Crystals that contain antimony: density and mean nearest-neighbour distance

I run PET-OMat-S calculations in UPET for 8 crystals that contain antimony, and the table shows the resulting density and mean nearest-neighbour distance.

| crystal | structure | density (g/cm³) | mean nearest-neighbour distance (Å) |
|---|---|---|---|
| InAlSb2 | P-6m2 | 4.99 | 2.863 |
| LiSbSe2 | P4/mmm | 5.12 | 2.773 |
| CdSnSb2 | R3m | 5.41 | 2.844 |
| AuSn8Sb | C222 | 7.46 | 2.965 |
| ThSb2 | P4/nmm | 8.81 | 3.190 |
| Ni8Cu2Ag2SnSb3 | I4/mmm | 9.53 | 2.594 |
| MnPd2Sb | Heusler | 9.57 | 2.800 |
| GaAg3Au3Sb | R3m | 12.09 | 2.817 |

The mean nearest-neighbour distance tells you little about the density here. The two show no clear link in this table. The mean nearest-neighbour distance ranges from 2.594 Å for Ni8Cu2Ag2SnSb3 up to 3.190 Å for ThSb2.